Using UPET 0.3.1, the minimum optical phonon frequency, elastic constant C12 and elastic constant C33 of 16 crystals of space group I4mm were calculated with PET-OMat-S. The results are set out in the table below.

\begin{tabular}{lrrr}
\hline
crystal & min. optical phonon at Γ (cm⁻¹) & C12 (GPa) & C33 (GPa) \\
\hline
Mn2Co3Ni2 & 99 & -26.39 & 171.2 \\
SrCo2SeC & 116 & 27.83 & 147.6 \\
InSnBi & 46 & 40.17 & 57.4 \\
LaBC & 124 & 40.28 & 252.4 \\
ZrHfIn6 & 50 & 46.26 & 133.5 \\
GdCo2GeSn & 93 & 61.71 & 147.1 \\
CeBC & 219 & 64.35 & 322.9 \\
ZrVHg & 79 & 69.97 & 136.9 \\
NdIrGe3 & 75 & 73.50 & 154.3 \\
CoNiPd & 137 & 85.11 & 234.9 \\
Al3NiCu & 87 & 92.88 & 122.3 \\
AlNiAg & 126 & 114.80 & 145.1 \\
ZrHf2CN2 & 129 & 174.01 & 488.8 \\
Al3RuW & 124 & 194.65 & 196.8 \\
ZrTiNbN3 & 132 & 222.19 & 417.9 \\
NiRuSi3 & 110 & 222.21 & 270.2 \\
\hline
\end{tabular}

As a rule, though not always, the crystals whose elastic constant C33 is higher are also those whose minimum optical phonon frequency is higher. Compare Mn2Co3Ni2 with AlNiAg. The elastic constant C33 of Mn2Co3Ni2 is 171.2 GPa, that of AlNiAg 145.1 GPa, and yet the minimum optical phonon frequency of Mn2Co3Ni2 (99 cm⁻¹) is lower than that of AlNiAg (126 cm⁻¹).

Another counter-example is provided by NiRuSi3 and Al3RuW. Of the two, NiRuSi3 has the higher elastic constant C33 (270.2 GPa against 196.8 GPa), but its minimum optical phonon frequency (110 cm⁻¹) is lower than that of Al3RuW (124 cm⁻¹). No crystal in the table exceeds CeBC in minimum optical phonon frequency, which reaches 219 cm⁻¹ there, and none falls below InSnBi, at 46 cm⁻¹.